## Crystals of space group I4/mmm compared by volume per atom and minimum direct gap

We report here the volume per atom and minimum direct gap of 12 crystals of space group I4/mmm. Each value comes from a PBE calculation run in CP2K.

| crystal | volume per atom (Å³) | minimum direct gap (eV) |
|---|---|---|
| Cs2PdI6 | 45.0 | 0.55 |
| RbAgO | 25.8 | 1.46 |
| KLiO | 20.3 | 1.60 |
| Ca2ZnN2 | 16.5 | 0.98 |
| CdPb2F6 | 16.3 | 4.04 |
| Sr2ZrO4 | 15.9 | 3.37 |
| Sr2HfO4 | 15.5 | 4.00 |
| Sr2TiN2F2 | 15.3 | 0.48 |
| Ag4WO4 | 14.7 | 0.85 |
| Sr2TiO4 | 14.1 | 2.13 |
| Sc2AlInN4 | 11.3 | 0.93 |
| C | 6.0 | 4.77 |

No clear connection between the volume per atom and the minimum direct gap can be seen in these data.